The following table gives the elastic constant C11, elastic constant C12, density and elastic constant C13 of 17 crystals of space group I4/mmm, as calculated with PBEsol in the unnamed code.

```
crystal,C11 (GPa),C12 (GPa),density (g/cm³),C13 (GPa)
Sc2AlN3,447.6,68,4.253,130.0
Sc2InN3,399.5,85,5.863,122.8
Sc2CuO4,393.0,218,4.939,40.9
Al4CoNiRu2,364.3,82,7.154,136.7
Nb2Mo,357.7,146,9.351,142.0
Y2CuO4,311.2,181,6.001,58.0
AlCuPt2,310.6,173,14.650,189.5
TaNi2Si2,284.5,186,9.354,172.1
NbNi2Si2,284.4,165,6.988,163.8
Ce2CuO4,281.1,154,7.495,79.5
AlCuPd2,253.6,135,9.396,164.7
Nb8Sn,210.4,164,8.865,138.7
Al4CuW,160.2,98,5.627,63.5
Al4CuMo,156.5,92,4.267,59.0
InAu2,113.4,98,15.012,107.2
TiAl4Cu,100.8,75,3.332,54.4
Ga7In,88.4,27,6.651,53.5
```

Among these crystals, TiAl4Cu had the lowest density (3.332 g/cm³) and InAu2 the highest (15.012 g/cm³). A tendency was apparent for the elastic constant C13 to be higher in crystals whose density was higher. An exception to this tendency was InAu2: its density was higher than that of NbNi2Si2 (15.012 g/cm³ against 6.988 g/cm³), yet its elastic constant C13 was lower (107.2 GPa against 163.8 GPa).